I used GPAW with GLLB-SC to calculate the effective hole mass and minimum direct gap for 9 crystals of space group R-3m. The table gives the values I obtained. The crystal structures used here had already been relaxed with r2SCAN. The mean atomic mass in the table is not a result of my calculations. It follows directly from the formula of each crystal.

```
crystal  hole mass (mₑ)  mean atomic mass (u)  minimum direct gap (eV)
CaGeN2            0.912                  35.2                     3.04
CaSnN2            0.921                  46.7                     2.08
NaTaN2            0.403                  58.0                     3.31
Mg2TeSe           0.364                  63.8                     2.67
InCuO2            2.873                  52.6                     2.01
SrP2C             0.374                  40.4                     1.86
TlBiS2            0.280                 119.4                     1.27
ScTlSe2           0.279                 101.8                     2.24
InTlS2            0.339                  95.8                     2.01
```

At the top of the range for effective hole mass is InCuO2 with 2.873 mₑ, and at the bottom is ScTlSe2 with 0.279 mₑ. As far as I can see, the mean atomic mass tends to be lower where the effective hole mass is larger, with some exceptions. I noticed at least one case that does not fit. With 2.873 mₑ, the effective hole mass of InCuO2 is larger than the 0.912 mₑ of CaGeN2, but the mean atomic mass of InCuO2 is higher, at 52.6 u against 35.2 u.